### Summary of density of states near the Fermi level, net spin moment per atom and degree of spin polarisation near the Fermi level across crystals that contain nickel

Calculated density of states near the Fermi level, net spin moment per atom and degree of spin polarisation near the Fermi level for 9 crystals that contain nickel are tabulated here. Method: PBE, program: FLEUR. Geometries come from an earlier relaxation with PBEsol.

```
crystal             DOS within 0.2 eV of the Fermi level (states/eV per atom)  net moment per atom (μB)  degree of spin polarisation (%)
CrNi3 (I4/mmm)                                                           0.93                     0.306                               37
Ni6Pd (Immm)                                                             1.58                     0.607                               80
NiCl (rock salt)                                                         0.73                     0.494                               89
Mn3NiO (P4/mmm)                                                          1.13                     1.456                               31
MnCoNi3Pd3 (P-4m2)                                                       0.98                     1.061                               67
NiPt3 (C2/c)                                                             1.60                     0.350                               36
Ni2Pt (CdI2 type)                                                        1.51                     0.534                               74
MnFeNi5Pd (Pmm2)                                                         0.71                     1.215                               36
In3Ni4Au (P-6m2)                                                         1.00                     0.222                               54
```

In this set, the net spin moment per atom does not follow the degree of spin polarisation near the Fermi level in any clear way. Of the entries, 3 contain manganese. Their net spin moment per atom averages 1.244 μB, that of the others 0.419 μB.